# Table of shear modulus and formation energy for crystals of space group Cm

The values in the following table are shear modulus and formation energy for 13 crystals of space group Cm, all computed with MACE-MPA-0 in MACE.

| crystal | shear modulus (GPa) | formation energy (eV/atom) |
|---|---|---|
| Cs4Si2As3P | 8.4 | -0.48 |
| Hg2SeS | 13.0 | -0.17 |
| LaScTa2Se8 | 15.2 | -1.01 |
| Ge3Pb | 16.2 | 0.15 |
| Zn4Cd2Se3S3 | 22.1 | -0.70 |
| AlGa2InSb4 | 23.2 | -0.15 |
| GaInBP3 | 29.4 | -0.06 |
| YSc3Ga2N6 | 43.7 | -1.24 |
| ZnCdSn2O6 | 54.0 | -1.60 |
| ZrHfSnPb3O9 | 55.1 | -2.29 |
| ScAlGa3InN6 | 67.8 | -0.70 |
| Co4NiCu | 85.6 | 0.05 |
| Ta3NbC5 | 141.9 | -0.19 |

Across these crystals, the shear modulus does not follow the formation energy in any obvious way. Of all entries, Ge3Pb shows the highest formation energy (0.15 eV/atom) and ZrHfSnPb3O9 the lowest (-2.29 eV/atom).